The following table holds formation energies of 10 crystals that contain mercury, as computed with PBE+U in VASP 6.6.1. The mean atomic mass follows from the formula of each crystal and is no output of the calculations.

```
crystal        structure  formation energy (eV/atom)  mean atomic mass (u)
LiCrHgF6           P-31c                       −2.66                    42
Eu10Hg3Ru       P6_3/mmc                       −0.22                   159
Ba2FeHg2F10         C2/m                       −2.83                    61
VHgF4             I4_1md                       −2.37                    55
Eu2Hg2RhGe5         Ibam                       −0.35                   117
NiHg2F6         P4_2/mnm                       −1.90                    64
Cr2HgP2O8           Fddd                       −2.23                    38
RbGdHgSe3           Cmcm                       −1.44                   113
VAgHgF6            P-31c                       −2.25                    53
Li4Eu7Hg4Ge10       Cmmm                       −0.49                   105
```

The mean atomic mass and the formation energy tend to rise together here: a higher mean atomic mass usually comes with a higher formation energy. Ba2FeHg2F10 and Cr2HgP2O8 do not fit the tendency. With the higher mean atomic mass (61 u against 38 u), Ba2FeHg2F10 still has the lower formation energy (−2.83 eV/atom against −2.23 eV/atom).